Table of maximum atomic spin moment and gap between filled and empty levels: point defects in crystals that contain silicon

This entry records maximum atomic spin moment and gap between filled and empty levels for 11 point defects in crystals that contain silicon. None of the values are measured: each comes from an r2SCAN+rVV10 calculation in VASP 6.6.1. These runs used structures relaxed previously with PBE.

```json
[
  {"crystal": "Si3N4", "crystal structure": "P31c", "defect": "S-doped, cell of 28 atoms", "max. spin moment of an atom (μB)": 0.07, "gap between filled and empty levels (eV)": 0.000},
  {"crystal": "SiGeO4", "crystal structure": "Pnc2", "defect": "Ga-doped, cell of 24 atoms", "max. spin moment of an atom (μB)": 0.15, "gap between filled and empty levels (eV)": 0.000},
  {"crystal": "Si2GeN4", "crystal structure": "Cc", "defect": "Bi-doped, cell of 28 atoms", "max. spin moment of an atom (μB)": 0.19, "gap between filled and empty levels (eV)": 0.315},
  {"crystal": "Si5GeN8", "crystal structure": "Pm", "defect": "Bi-doped, cell of 42 atoms", "max. spin moment of an atom (μB)": 0.20, "gap between filled and empty levels (eV)": 0.545},
  {"crystal": "Si3GeC4", "crystal structure": "P-43m", "defect": "Li-doped, cell of 32 atoms", "max. spin moment of an atom (μB)": 0.31, "gap between filled and empty levels (eV)": 0.506},
  {"crystal": "CdSiN2", "crystal structure": "R3m", "defect": "Cu-doped, cell of 28 atoms", "max. spin moment of an atom (μB)": 0.40, "gap between filled and empty levels (eV)": 0.000},
  {"crystal": "NbSi2BiO8", "crystal structure": "I-4m2", "defect": "V-doped, cell of 36 atoms", "max. spin moment of an atom (μB)": 0.43, "gap between filled and empty levels (eV)": 0.060},
  {"crystal": "Y2SiGeO7", "crystal structure": "Cm", "defect": "N-doped, cell of 33 atoms", "max. spin moment of an atom (μB)": 0.58, "gap between filled and empty levels (eV)": 1.780},
  {"crystal": "Si3GeO8", "crystal structure": "P2/m", "defect": "12.5% N", "max. spin moment of an atom (μB)": 0.60, "gap between filled and empty levels (eV)": 1.420},
  {"crystal": "In2Si2O7", "crystal structure": "C2/m", "defect": "Si vacancy, cell of 32 atoms", "max. spin moment of an atom (μB)": 0.88, "gap between filled and empty levels (eV)": 1.167},
  {"crystal": "TiSiO4", "crystal structure": "Cmmm", "defect": "V-doped, cell of 24 atoms", "max. spin moment of an atom (μB)": 0.89, "gap between filled and empty levels (eV)": 0.836}
]
```

For maximum atomic spin moment, the extremes are V-doped TiSiO4 at 0.89 μB and S-doped Si3N4 at 0.07 μB, the former being the largest and the latter the smallest in the set. Maximum atomic spin moment and gap between filled and empty levels broadly go together here: a larger maximum atomic spin moment usually comes with a larger gap between filled and empty levels. Cu-doped CdSiN2 goes against this: its maximum atomic spin moment is larger than that of Bi-doped Si2GeN4 (0.40 μB against 0.19 μB), yet its gap between filled and empty levels is smaller (0.000 eV against 0.315 eV). Mean maximum atomic spin moment: 0.59 μB for the 6 crystals that contain oxygen, 0.23 μB for all the others.